## Films that contain boron: calculated band gap and electron affinity

For 15 films that contain boron we calculated the band gap and electron affinity with HSE06, using VASP 6.6.1, and the results are collected in the table below. The geometries used here come from earlier relaxations with PBEsol.

```
crystal,crystal structure,film,band gap (eV),electron affinity (eV)
Al5B2N7(110),–,"11 Å, B at the surface",2.483,4.8
VBS4(100),I-4,5.1 Å,1.596,4.8
BP(110),zinc blende,20.8 Å,1.129,4.8
BAs(110),–,"12 Å, As at the surface",0.875,4.7
B2SbAs(11-20),R3m,8.9 Å,0.974,4.3
B2PN(11-20),R3m,8.7 Å,1.095,4.2
GaBP2(11-20),P3m1,3.5 Å,1.990,4.1
Al2BAs2P(010),–,"11 Å, P at the surface",1.294,3.8
AlBP2(11-20),R3m,3.5 Å,2.369,3.8
B3BiSbAs(11-20),P3m1,3.7 Å,1.708,3.6
CuBS2(110),I-42d,7.0 Å,2.563,3.6
AlBN2(010),Pmc2_1,15.0 Å,3.127,2.9
NaBS2(110),P2_1/c,8.5 Å,3.129,2.7
BN(10-10),wurtzite,8.8 Å,5.166,2.0
NaBH4(001),P4_2/nmc,11.6 Å,6.919,0.8
```

The band gap and the electron affinity broadly move in opposite directions: a larger band gap usually comes with a smaller electron affinity. Al5B2N7(110) and Al2BAs2P(010) run against this tendency. Although the band gap of Al5B2N7(110) is larger, 2.483 eV as against 1.294 eV, its electron affinity (4.8 eV) is larger than that of Al2BAs2P(010) (3.8 eV).

The comparison of VBS4(100) and B2SbAs(11-20) does not fit the tendency either, since VBS4(100) has the larger band gap, 1.596 eV against 0.974 eV, while its electron affinity is larger, 4.8 eV against 4.3 eV for B2SbAs(11-20). Of all the crystals listed, NaBH4(001) has the largest band gap (6.919 eV) and BAs(110) the smallest (0.875 eV). For the 4 crystals that contain arsenic, the mean band gap comes to 1.213 eV, and for the rest it comes to 2.870 eV.